Computed density and volume per atom for a set of crystals that contain antimony

We calculate the density and volume per atom of 11 crystals that contain antimony with SevenNet-l3i5+D3(BJ), using SevenNet, and collect the results in the table below. The formula alone fixes the mean atomic mass, so this column does not come from the calculations.

```json
[
  {"crystal": "BiSbTe2 (P3m1)", "density (g/cm³)": 7.48, "volume per atom (Å³)": 32.510, "mean atomic mass (u)": 146.48},
  {"crystal": "BiSbTe2Se (Pm)", "density (g/cm³)": 7.17, "volume per atom (Å³)": 30.796, "mean atomic mass (u)": 132.98},
  {"crystal": "GaIn4Sb5 (I-4)", "density (g/cm³)": 5.61, "volume per atom (Å³)": 33.651, "mean atomic mass (u)": 113.78},
  {"crystal": "InAlSb2 (P-4m2)", "density (g/cm³)": 5.02, "volume per atom (Å³)": 31.879, "mean atomic mass (u)": 96.33},
  {"crystal": "In5SbP2N2 (R3m)", "density (g/cm³)": 5.81, "volume per atom (Å³)": 22.459, "mean atomic mass (u)": 78.58},
  {"crystal": "SbBrO (P4/nmm)", "density (g/cm³)": 6.02, "volume per atom (Å³)": 20.017, "mean atomic mass (u)": 72.55},
  {"crystal": "Ga5SbAs2P2 (Imm2)", "density (g/cm³)": 4.99, "volume per atom (Å³)": 22.710, "mean atomic mass (u)": 68.22},
  {"crystal": "HgSb2O6 (P-31m)", "density (g/cm³)": 7.34, "volume per atom (Å³)": 13.580, "mean atomic mass (u)": 60.01},
  {"crystal": "K3Sb (Fm-3m)", "density (g/cm³)": 2.67, "volume per atom (Å³)": 37.151, "mean atomic mass (u)": 59.76},
  {"crystal": "TaSbO5 (I4mm)", "density (g/cm³)": 4.86, "volume per atom (Å³)": 18.684, "mean atomic mass (u)": 54.67},
  {"crystal": "Al5SbAs2P2 (Imm2)", "density (g/cm³)": 3.40, "volume per atom (Å³)": 22.858, "mean atomic mass (u)": 46.85}
]
```

As the density rises, the mean atomic mass tends to rise too. Compare HgSb2O6 and GaIn4Sb5: the density is 7.34 g/cm³ for HgSb2O6 and 5.61 g/cm³ for GaIn4Sb5, while the mean atomic mass is 60.01 u and 113.78 u. So HgSb2O6 has the higher density but a lower mean atomic mass. GaIn4Sb5 carries the heavier atoms, yet HgSb2O6 is the denser crystal. This follows from the space each atom takes: 33.651 Å³ in GaIn4Sb5 against 13.580 Å³ in HgSb2O6. BiSbTe2 has the highest density in the table, 7.48 g/cm³, and K3Sb has the lowest, 2.67 g/cm³. With densities of 7.48 g/cm³ and 7.34 g/cm³, BiSbTe2 and HgSb2O6 are close in density, yet their mean atomic masses (146.48 u against 60.01 u) are clearly apart.